Calculations with PBEsol in FLEUR MaX-R8.1 provided the net spin moment per atom, degree of spin polarisation near the Fermi level and density of states near the Fermi level of 11 crystals that contain cobalt, which are listed in the table below. The structures were taken from an earlier relaxation with PBE.

```
crystal	net moment per atom (μB)	degree of spin polarisation (%)	DOS within 0.2 eV of the Fermi level (states/eV per atom)
FeCo2Ni2 (I4/mmm)	1.43	69	1.1
Co3Ni3Pd2 (Pm)	1.03	76	1.3
FeCoPt2 (Pmmm)	1.38	60	1.0
Co5Ir (Amm2)	1.36	24	1.1
MnFe3Co2 (P-3m1)	2.15	34	0.9
Co2NiRu (P-6m2)	0.88	46	1.4
CoRh (C2/m)	1.04	6	1.6
GdCo2SiGe (I4mm)	1.42	8	0.7
Co2Cu (C2/m)	1.07	62	0.9
Fe2Co3Au3 (Pmmm)	1.37	65	0.9
Al3Co2Cu (C2/m)	0.17	29	0.6
```

Of all entries, MnFe3Co2 shows the largest net spin moment per atom and Al3Co2Cu the smallest, with values of 2.15 μB and 0.17 μB. Here the density of states near the Fermi level varies without clear regard to the net spin moment per atom.